Using GPAW with r2SCAN+D3(BJ), we computed the band gap and effective hole mass for a set of 13 sheets that contain selenium, listed in the table that follows.

| crystal | form | band gap (eV) | hole mass (mₑ) |
|---|---|---|---|
| HfSe2 | 2 layers | 0.895 | 0.20 |
| HfSeS | 5 layers | 0.925 | 0.21 |
| Hf3Se5S | single layer | 1.065 | 0.21 |
| Hf3SeS5 | 2 layers | 1.441 | 0.27 |
| AgSbP2Se6 | 2 layers | 1.456 | 1.02 |
| W2TeSe2S | single layer | 1.576 | 0.48 |
| AlSe | 5 layers | 1.616 | 0.75 |
| Ga3In3Te2Se4 | single layer | 1.689 | 0.29 |
| W4Se7S | single layer | 1.708 | 0.42 |
| Al2TeSe | single layer | 1.995 | 0.25 |
| GeAsSe | 3 layers | 2.059 | 1.20 |
| Ga2In2Se3S | single layer | 2.222 | 3.69 |
| Ga2SeS | single layer | 2.690 | 3.10 |

There is a general tendency for a larger effective hole mass to come with a larger band gap, with some exceptions. An exception to this trend shows up with Al2TeSe and AgSbP2Se6. Although Al2TeSe has the larger band gap of the two (1.995 eV against 1.456 eV), its effective hole mass is smaller, at 0.25 mₑ against 1.02 mₑ. The 3 crystals that contain gallium have a mean effective hole mass of 2.36 mₑ, compared with 0.50 mₑ for the rest.